Calculations with r2SCAN in VASP gave the minimum direct gap, density and mean nearest-neighbour distance of 15 crystals of two elements shown in the table. The mean atomic mass is not a calculated result. It follows from the chemical formula.

```
crystal            minimum direct gap (eV)  density (g/cm³)  mean atomic mass (u)  mean nearest-neighbour distance (Å)
SiO2 (P4_2/mnm)                      6.506             4.27                  20.0                                1.762
Al2O3 (Ia-3)                         6.366             3.87                  20.4                                1.857
SiO2 (Pccn)                          6.340             2.44                  20.0                                1.608
ZrO2 (C2/m)                          5.165             4.58                  41.1                                2.008
La2O3 (Ia-3)                         4.071             5.90                  65.2                                2.418
GeC (R3m)                            3.558             5.89                  42.3                                1.977
LiO (Pnma)                           3.531             2.37                  11.5                                1.758
InBr3 (P6_3/m)                       2.608             4.09                  88.6                                2.733
GaN (zinc blende)                    2.119             6.08                  41.9                                1.952
Ga2S3 (Imm2)                         2.088             3.58                  47.1                                2.249
P2S5 (Fdd2)                          1.849             2.09                  31.7                                1.989
CdBr2 (fluorite)                     1.824             5.39                  90.7                                3.008
Si13Ge (R3)                          1.678             2.56                  31.3                                2.356
InCl (CsCl type)                     1.463             4.52                  75.1                                3.297
Si3Ge (Fmm2)                         0.547             2.98                  39.2                                2.362
```

Minimum direct gap: maximum 6.506 eV for SiO2 (P4_2/mnm), minimum 0.547 eV for Si3Ge. Crystals with a larger minimum direct gap tend to have a smaller mean nearest-neighbour distance. One exception: minimum direct gap is 4.071 eV for La2O3 and 1.849 eV for P2S5, while mean nearest-neighbour distance is 2.418 Å for La2O3 and 1.989 Å for P2S5, so the mean nearest-neighbour distance of La2O3 is larger despite its larger minimum direct gap.